### Sheets that contain gallium: layer spacing and mean nearest-neighbour distance

The values of layer spacing and mean nearest-neighbour distance in the table come from PET-OMat-S+D3(BJ) calculations in UPET on 8 sheets that contain gallium.

```
crystal                              form  layer spacing (Å)  mean nearest-neighbour distance (Å)
Ga2TeSe                          4 layers               8.04                                2.516
GaSe        turned 180°, Se over a hollow               7.89                                2.465
GaS                              4 layers               7.68                                2.345
Ga5InSe4S2                       2 layers               7.95                                2.425
GaTeCl                           3 layers               7.17                                2.352
GaSBr                            2 layers               7.73                                2.463
Ga5InSe6                         2 layers               8.01                                2.484
GaInS2       turned 180°, S over a hollow               7.86                                2.447
```

At 8.04 Å, the layer spacing of Ga2TeSe exceeds that of every other crystal here, and at 7.17 Å, the layer spacing of GaTeCl falls below all the rest. A larger mean nearest-neighbour distance tends to go with a larger layer spacing in this set. An exception is GaSBr, whose mean nearest-neighbour distance of 2.463 Å is larger than that of Ga5InSe4S2 (2.425 Å), while its layer spacing, 7.73 Å, is smaller than that of Ga5InSe4S2, 7.95 Å. Averaged over the 4 crystals that contain selenium, the layer spacing comes to 7.97 Å, against 7.61 Å for the rest.